The values in this table are calculated volume per atom, formation energy and density of states near the Fermi level for 9 crystals of space group P3m1, obtained with r2SCAN as implemented in the unnamed plane-wave code.

\begin{tabular}{lrrr}
\hline
crystal & volume per atom (Å³) & formation energy (eV/atom) & DOS within 0.2 eV of the Fermi level (states/eV per atom) \\
\hline
Ga2SbAsN2 & 17.2 & 0.2069 & 0.1 \\
TaSi2SnC2 & 14.3 & 0.1911 & 0.5 \\
Ni2AgIr3 & 13.7 & 0.1818 & 0.8 \\
GeSn & 29.1 & 0.0973 & 0.1 \\
Zr2TaSiC4 & 14.3 & -0.1852 & 0.4 \\
NbVB & 13.1 & -0.2445 & 0.7 \\
V3Al2MoN2 & 11.8 & -0.7250 & 0.7 \\
ZrHfCN & 12.3 & -1.3713 & 0.3 \\
ZrTaNb2N4 & 10.9 & -1.4269 & 0.2 \\
\hline
\end{tabular}

Where the volume per atom is larger, the formation energy is mostly higher too. GeSn departs from this pattern relative to TaSi2SnC2. Its volume per atom is larger, 29.1 Å³ against 14.3 Å³, while its formation energy is lower, 0.0973 eV/atom against 0.1911 eV/atom. The largest volume per atom in the table belongs to GeSn, at 29.1 Å³, and the smallest to ZrTaNb2N4, at 10.9 Å³.

Some of these crystals exist only on paper. Calculations like these do not show whether they can be made.